# Density, formation energy and lattice parameter a of crystals of space group P4mm that contain oxygen

I run PBEsol calculations in ABINIT 10.8.3 for 11 crystals of space group P4mm that contain oxygen, and the table shows the resulting density, formation energy and lattice parameter a.

```
crystal	density (g/cm³)	formation energy (eV/atom)	a (Å)
TiPbSO2	6.461	-1.90	3.7931
TiPbSeO2	6.988	-1.82	3.8096
TiPbTeO2	7.204	-1.66	3.8606
Sr2TiPbO6	6.189	-2.44	3.9120
NaNbO3	4.404	-2.55	3.9163
ZrTiSn2O6	5.865	-2.42	3.9175
Sr2ZrPbO6	6.397	-2.49	4.1591
Sr2HfTiO6	6.436	-3.34	5.6142
HfTiPb2O6	9.216	-2.50	5.6246
Ba2TiSnO6	6.634	-2.75	5.7060
Ba2TiPbO6	7.258	-2.46	5.7887
```

I see a tendency for the lattice parameter a to be smaller in crystals whose formation energy is higher. Against this tendency, Ba2TiPbO6 has a higher formation energy than NaNbO3 (-2.46 eV/atom against -2.55 eV/atom) and yet a larger lattice parameter a (5.7887 Å against 3.9163 Å).

Another exception comes from TiPbTeO2 and TiPbSO2. The formation energy of TiPbTeO2 is higher, at -1.66 eV/atom compared with -1.90 eV/atom for TiPbSO2, but TiPbTeO2 still shows a lattice parameter a of 3.8606 Å, which is larger than the 3.7931 Å of TiPbSO2. With one element going down a group (TiPbSO2 3.7931 Å, TiPbSeO2 3.8096 Å, TiPbTeO2 3.8606 Å), the lattice parameter a rises step by step.